## Band gaps calculated for crystals that contain boron

For 6 crystals that contain boron, the band gaps were calculated with mTASK using VASP 6.6.1 and are given below. All calculations start from structures relaxed with r2SCAN+D3(BJ). Only the chemical formula is needed for the mean atomic mass, so it is not a result of the calculations.

| crystal | structure | band gap (eV) | mean atomic mass (u) |
|---|---|---|---|
| BTe | P-3m1 | 2.39 | 69.20 |
| BS | P-3m1 | 3.06 | 21.44 |
| BSe | P-3m1 | 2.96 | 44.89 |
| BTe | R-3m | 2.24 | 69.20 |
| BSe | R-3m | 2.97 | 44.89 |
| BS | R-3m | 2.94 | 21.44 |

The mean atomic mass and the band gap tend to run in opposite directions: a higher mean atomic mass usually comes with a smaller band gap. BSe (R-3m) and BS (R-3m) run against this tendency. The mean atomic mass is 44.89 u for BSe (R-3m) and 21.44 u for BS (R-3m), but the band gap of BSe (R-3m), 2.97 eV, is larger than that of BS (R-3m), 2.94 eV.